## Calculated density and mean nearest-neighbour distance for crystals that contain selenium

The following density and mean nearest-neighbour distance of 10 crystals that contain selenium were calculated with UPET at the PET-OMat-S+D3(BJ) level. The mean atomic mass is not a calculated result but follows from the formula.

| crystal | mean atomic mass (u) | density (g/cm³) | mean nearest-neighbour distance (Å) |
|---|---|---|---|
| Sb4Te5Se (C2/m) | 120.4 | 6.486 | 3.0062 |
| In8Te4Se3S (P3m1) | 106.1 | 5.545 | 2.7398 |
| Cd6SeS5 (P-62m) | 76.1 | 6.081 | 2.7084 |
| GaIn5Te2Se4 (P3m1) | 101.2 | 5.548 | 2.6998 |
| Mg2In2Te2Se3 (P-3m1) | 85.6 | 5.131 | 2.6536 |
| W2TeSe3 (P-3m1) | 122.0 | 9.630 | 2.5707 |
| ZnAlCuSe3 (Cm) | 65.5 | 4.990 | 2.3874 |
| AlAgSeS (I2_12_12_1) | 61.5 | 4.556 | 2.3620 |
| Zn2SeS (P6_3mc) | 60.4 | 4.770 | 2.3618 |
| MnCdCu4Si2Se8 (Pm) | 69.3 | 5.331 | 2.3540 |

Where the density is higher, the mean atomic mass is mostly higher too. Cd6SeS5 and In8Te4Se3S go against this tendency: Cd6SeS5 has the higher density (6.081 g/cm³ against 5.545 g/cm³), yet its mean atomic mass is lower (76.1 u against 106.1 u). Density equals mean atomic mass over volume per atom. The atoms of In8Te4Se3S are heavier than those of Cd6SeS5, but they occupy more room (31.78 Å³ against 20.79 Å³), so In8Te4Se3S is the less dense crystal.

Not every crystal listed here has necessarily been made. Some are known only from calculations, which cannot show whether synthesis is possible.